Computed density of states near the Fermi level and defect formation energy of carbon vacancies

The table below lists the density of states near the Fermi level and defect formation energy of 8 carbon vacancies. All values were calculated with PBEsol in VASP 6.6.1.

| crystal | crystal structure | defect | DOS within 0.4 eV of the Fermi level (states/eV per atom) | defect formation energy (eV) |
|---|---|---|---|---|
| TaNbC2 | Pmma | C vacancy (next to 4 Nb and 2 Ta), cell of 31 atoms | 0.403 | 0.090 |
| Si2GeC | P3m1 | C vacancy (site 1 of 2), cell of 31 atoms | 0.174 | 1.192 |
| Zr2Ta5C7 | C2/m | C vacancy (site 2 of 4), cell of 27 atoms | 0.303 | 0.543 |
| LiC6 | P6/mmm | C vacancy, −3% biaxial strain in the (0001) plane, cell of 41 atoms | 0.151 | 4.560 |
| ZrHf3C4 | Cmmm | C vacancy (next to 4 Hf and 2 Zr), cell of 31 atoms | 0.179 | 1.277 |
| Ti3CN2 | P-3m1 | C vacancy, cell of 47 atoms | 0.361 | 1.022 |
| ZrTa3C4 | Pm-3m | C vacancy (next to 6 Ta), cell of 31 atoms | 0.294 | 0.208 |
| TiTa2C3 | Immm | C vacancy (site 2 of 2), cell of 29 atoms | 0.304 | 0.545 |

- The C vacancy in LiC6 came out with the highest defect formation energy, 4.560 eV, and the C vacancy in TaNbC2 with the lowest defect formation energy, 0.090 eV.
- When the crystals were compared, those with a higher density of states near the Fermi level mostly had a lower defect formation energy.
- This did not hold for the C vacancy in Ti3CN2 and the C vacancy in ZrTa3C4. The density of states near the Fermi level of the C vacancy in Ti3CN2 was higher, 0.361 states/eV per atom against 0.294 states/eV per atom, yet its defect formation energy was higher, 1.022 eV against 0.208 eV.